# Table of bulk modulus and density for crystals of space group P-62m

Below are bulk modulus and density for 10 crystals of space group P-62m. They come from calculations with PET-MAD-S 1.6, carried out in UPET.

```json
[
  {"crystal": "Li5Zn", "bulk modulus (GPa)": 21.0, "density (g/cm³)": 1.581},
  {"crystal": "NaSrSb", "bulk modulus (GPa)": 29.8, "density (g/cm³)": 4.058},
  {"crystal": "Sc6VTe2", "bulk modulus (GPa)": 59.1, "density (g/cm³)": 4.697},
  {"crystal": "YAgSi", "bulk modulus (GPa)": 84.5, "density (g/cm³)": 6.203},
  {"crystal": "ScRuB", "bulk modulus (GPa)": 179.9, "density (g/cm³)": 6.691},
  {"crystal": "Ga2InAg3C3", "bulk modulus (GPa)": 107.0, "density (g/cm³)": 7.027},
  {"crystal": "TiRuC", "bulk modulus (GPa)": 264.8, "density (g/cm³)": 8.075},
  {"crystal": "CaZrAg2Pb2", "bulk modulus (GPa)": 68.4, "density (g/cm³)": 8.900},
  {"crystal": "Ti3In3Ir2", "bulk modulus (GPa)": 138.9, "density (g/cm³)": 10.226},
  {"crystal": "TaAs", "bulk modulus (GPa)": 124.7, "density (g/cm³)": 10.590}
]
```

TaAs has the highest density here, at 10.590 g/cm³, and Li5Zn the lowest, at 1.581 g/cm³. There is a tendency for density and bulk modulus to go up together, with some exceptions. CaZrAg2Pb2 and ScRuB go against this tendency. CaZrAg2Pb2 has the higher density (8.900 g/cm³ against 6.691 g/cm³), yet its bulk modulus is lower (68.4 GPa against 179.9 GPa).